For 19 point defects in crystals that contain cobalt I computed outward shift of the neighbours and maximum shift of a host atom at the MACE-MPA-0 level in MACE. The table gives the values.

```
crystal     crystal structure                                                                             defect  mean outward shift of neighbours (Å)  max. shift of a host atom (Å)
FeCo                   P2_1/m                                                Co-on-Fe antisite, cell of 32 atoms                                  0.00                           0.02
Al2CoRu                P4/mmm                                                       Ru vacancy, cell of 31 atoms                                 -0.03                           0.03
CoRh                  WC type                                                Rh-on-Co antisite, cell of 36 atoms                                  0.03                           0.04
Co3NiB2                  Cmmm                                                        B vacancy, cell of 35 atoms                                 -0.02                           0.04
CoNi2S4                spinel                                                Ni-on-Co antisite, cell of 28 atoms                                  0.04                           0.04
Al5Co4Pt               P4/mmm                                  Co-on-Al antisite (site 3 of 3), cell of 40 atoms                                 -0.01                           0.05
CoNi3Si8                 Cmmm                                        Si vacancy (next to 4 Ni), cell of 23 atoms                                  0.04                           0.05
CoSi2                fluorite                                                Co-on-Si antisite, cell of 24 atoms                                  0.04                           0.06
ZnCo3Si5                 P3m1                                                Co-on-Zn antisite, cell of 36 atoms                                 -0.04                           0.06
CoPd                     R-3m                                                Pd-on-Co antisite, cell of 32 atoms                                  0.06                           0.07
Al4CoCu2Ir               Cmm2                                  Co-on-Al antisite (site 2 of 3), cell of 32 atoms                                 -0.01                           0.08
CoNi2Si6                P-3m1                                                Si-on-Ni antisite, cell of 36 atoms                                  0.08                           0.09
CoAuSi4                  C2/m     Si-on-Au antisite, −0.8% biaxial strain in the (10-10) plane, cell of 24 atoms                                 -0.06                           0.09
Co2AuSn                  Pmmm  Co vacancy (site 1 of 2), +1% biaxial strain in the (100) plane, cell of 31 atoms                                 -0.01                           0.11
Co2NiSi6               I4/mmm                                                       Co vacancy, cell of 35 atoms                                 -0.07                           0.11
CoSi                    P2_13                                                Si-on-Co antisite, cell of 32 atoms                                  0.03                           0.16
Sr2Co2O5               P4/mmm                                         O vacancy (next to 2 Co), cell of 35 atoms                                  0.00                           0.19
MnCoF4                   Cmm2                                                       Mn vacancy, cell of 23 atoms                                  0.20                           0.35
Al4CoCu                P4/mmm                                                Co-on-Al antisite, cell of 24 atoms                                 -0.20                           0.56
```

The largest outward shift of the neighbours in the table belongs to the Mn vacancy in MnCoF4 (0.20 Å), the smallest to the Co-on-Al antisite in Al4CoCu (-0.20 Å). I see no clear relation between the maximum shift of a host atom and the outward shift of the neighbours in this table. Averaged over the 4 crystals that contain aluminium, the outward shift of the neighbours is -0.06 Å, against 0.02 Å for the remaining ones.